Calculations with LDA, carried out in SIESTA, gave the density of states near the Fermi level and density of 13 crystals of space group R-3m shown in the table. The mean atomic mass was not calculated but followed directly from the formula of each crystal.

```
crystal     mean atomic mass (u)  DOS within 0.2 eV of the Fermi level (states/eV per atom)  density (g/cm³)
GeP                           52                                                      0.086             4.18
MoB3                          32                                                      0.112             5.99
Al4NiIrRu2                    70                                                      0.175             9.25
Ga2Te3                       104                                                      0.335             6.83
Al4CoAgRu2                    60                                                      0.387             7.65
Al2PBr                        41                                                      0.422             3.49
In2Ni3S2                      67                                                      0.471             7.35
AlPbTe                       121                                                      0.519             6.50
CuW                          124                                                      0.593            15.15
NbAl                          60                                                      0.685             5.98
RuMo                          99                                                      0.984            11.54
Sc2Bi2Te3                    127                                                      1.038             7.25
NiW                          121                                                      1.050            15.56
```

The density of states near the Fermi level was highest for NiW (1.050 states/eV per atom) and lowest for GeP (0.086 states/eV per atom). When the crystals were compared pairwise, the one with the higher mean atomic mass usually also had the higher density of states near the Fermi level. For Ga2Te3 and NbAl, the relation was reversed: Ga2Te3 had the higher mean atomic mass (104 u, compared with 60 u), yet its density of states near the Fermi level (0.335 states/eV per atom) was lower than that of NbAl (0.685 states/eV per atom).